For each of 10 crystals of four elements, the workflow calculated the density, formation energy, mean nearest-neighbour distance and net spin moment per atom with PBE, using GPAW 26.7.0. The results are collected in the following table.

| crystal | density (g/cm³) | formation energy (eV/atom) | mean nearest-neighbour distance (Å) | net moment per atom (μB) |
|---|---|---|---|---|
| Mn2GaAg4Sn (R-3m) | 8.586 | 0.14 | 2.7594 | 1.02 |
| AlCoAgPt (P4mm) | 11.123 | −0.15 | 2.5941 | 0.32 |
| MnFeNi3Pt3 (P4mm) | 13.627 | −0.18 | 2.5832 | 1.19 |
| NaCrP2S7 (C2) | 2.186 | −0.50 | 2.1779 | 0.27 |
| Al3Fe3Te4O4 (R3m) | 5.432 | −0.64 | 2.1412 | 0.70 |
| Zr2HfVS8 (P-4m2) | 4.676 | −1.09 | 2.5238 | 0.08 |
| Ba2MnNiO6 (P4/mmm) | 6.459 | −1.74 | 2.1097 | 0.41 |
| TiMn2SnO6 (R3) | 5.285 | −1.90 | 2.0092 | 0.00 |
| Ti2ZnNiO6 (R3) | 5.027 | −2.21 | 1.9187 | 0.20 |
| NbV2WO8 (Pmmm) | 6.332 | −2.25 | 1.9783 | 0.31 |

Across the table, crystals with a higher formation energy mostly have a larger mean nearest-neighbour distance as well, although the link is not strict. One exception is NaCrP2S7 compared with Zr2HfVS8. Although the formation energy of NaCrP2S7 is higher, at −0.50 eV/atom against −1.09 eV/atom, its mean nearest-neighbour distance of 2.1779 Å is smaller than the 2.5238 Å of Zr2HfVS8. The largest mean nearest-neighbour distance in this set belongs to Mn2GaAg4Sn (2.7594 Å), and the smallest mean nearest-neighbour distance belongs to Ti2ZnNiO6 (1.9187 Å).